### Point defects in crystals that contain sulfur: maximum gap near the Fermi level and maximum atomic spin moment

Calculated values of maximum gap near the Fermi level and maximum atomic spin moment are tabulated for 9 point defects in crystals that contain sulfur. The method is HSE03 and the program VASP 6.6.1. Structural relaxation had been carried out beforehand with r2SCAN.

| crystal | crystal structure | defect | max. gap near the Fermi level (eV) | max. spin moment of an atom (μB) |
|---|---|---|---|---|
| Mg2BeSeS2 | P3m1 | Be vacancy, cell of 23 atoms | 2.627 | 0.40 |
| Mg2SeS | R3m | Mg vacancy (next to 3 S and 1 Se), cell of 31 atoms | 2.445 | 0.39 |
| LuScB2S6 | R-3 | Pb-doped, cell of 40 atoms | 1.961 | 0.11 |
| MgCdSeS | P3m1 | Cd vacancy, cell of 35 atoms | 1.895 | 0.30 |
| Cd6TeSe2S3 | Cm | Cd vacancy (site 6 of 6), cell of 35 atoms | 1.225 | 0.23 |
| Cu2WS4 | – | 12.5% As, sheet | 1.101 | 0.26 |
| ZrSn2S6 | – | 8.33% P, sheet | 1.028 | 0.30 |
| Sb2S3 | – | Sb vacancy (3-fold site), sheet, cell of 29 atoms | 0.924 | 0.19 |
| Cd3Hg3Se4S2 | P3m1 | Hg vacancy (site 2 of 3), cell of 35 atoms | 0.543 | 0.00 |

Where the maximum gap near the Fermi level is larger, the maximum atomic spin moment is mostly larger too. Pb-doped LuScB2S6 and ZrSn2S6 with 8.33% P go against this: Pb-doped LuScB2S6 has the larger maximum gap near the Fermi level (1.961 eV against 1.028 eV), yet its maximum atomic spin moment is smaller (0.11 μB against 0.30 μB).